Calculated values only: density, net spin moment per atom and mean nearest-neighbour distance of 14 crystals of three elements, obtained with the unnamed code at the r2SCAN level.

| crystal | density (g/cm³) | net moment per atom (μB) | mean nearest-neighbour distance (Å) |
|---|---|---|---|
| Fe2Co3Ni3 (Fmmm) | 8.830 | 1.655 | 2.4776 |
| Ga2Co3Sn2 (Immm) | 8.793 | 0.230 | 2.4948 |
| Zn2NiO3 (P-3m1) | 6.918 | 0.000 | 2.1134 |
| Tl2OsBr6 (Fm-3m) | 6.546 | 0.222 | 2.7406 |
| V6AlSn (Pm-3) | 6.526 | 0.326 | 2.3781 |
| NaGdO2 (I4_1/amd) | 6.221 | 1.750 | 2.3296 |
| MnZn5O6 (Cm) | 5.488 | 0.416 | 1.9752 |
| BaNi4O8 (R-3m) | 4.704 | 0.147 | 1.9455 |
| MgCuO3 (R-3) | 4.645 | 0.200 | 1.9336 |
| Cs3CoF6 (Fm-3m) | 4.543 | 0.400 | 2.2944 |
| Mn2As2O7 (C2/m) | 4.444 | 0.909 | 1.7624 |
| Ti2Al5Ag (Amm2) | 4.441 | 0.087 | 2.7502 |
| KCrO2 (C2/m) | 4.276 | 0.000 | 2.1814 |
| KCrS2 (R-3m) | 3.156 | 0.750 | 2.6177 |

The net spin moment per atom and the density do not follow each other in any clear way here.